The table lists effective hole mass and minimum direct gap for 7 crystals of four elements, calculated with WC in SIESTA 5.4.2. All geometries come from an earlier relaxation with HSE06. The mean atomic mass follows directly from the composition and was not calculated.

| crystal | mean atomic mass (u) | hole mass (mₑ) | minimum direct gap (eV) |
|---|---|---|---|
| BaTiAl2O6 (R32) | 34 | 1.01 | 1.81 |
| Al4GaAsP4 (Cm) | 38 | 0.33 | 1.76 |
| BaZrAl2O6 (R32) | 38 | 1.03 | 3.13 |
| ScZrTaO6 (P4_2nm) | 46 | 1.97 | 3.32 |
| BaHfAl2O6 (R32) | 47 | 1.04 | 3.23 |
| MgCu2GeSe4 (I-4) | 67 | 0.20 | 0.33 |
| Mg2Zn3TeSe4 (R3m) | 69 | 0.41 | 0.59 |

The minimum direct gap and the effective hole mass tend to rise together: a larger minimum direct gap mostly comes with a larger effective hole mass. The trend fails for Al4GaAsP4 against Mg2Zn3TeSe4. Minimum direct gap: 1.76 eV and 0.59 eV. Effective hole mass: 0.33 mₑ and 0.41 mₑ. So Al4GaAsP4 has the larger minimum direct gap, yet its effective hole mass is smaller. Going down the group, the effective hole mass increases at every step: BaTiAl2O6 1.01 mₑ, BaZrAl2O6 1.03 mₑ, BaHfAl2O6 1.04 mₑ.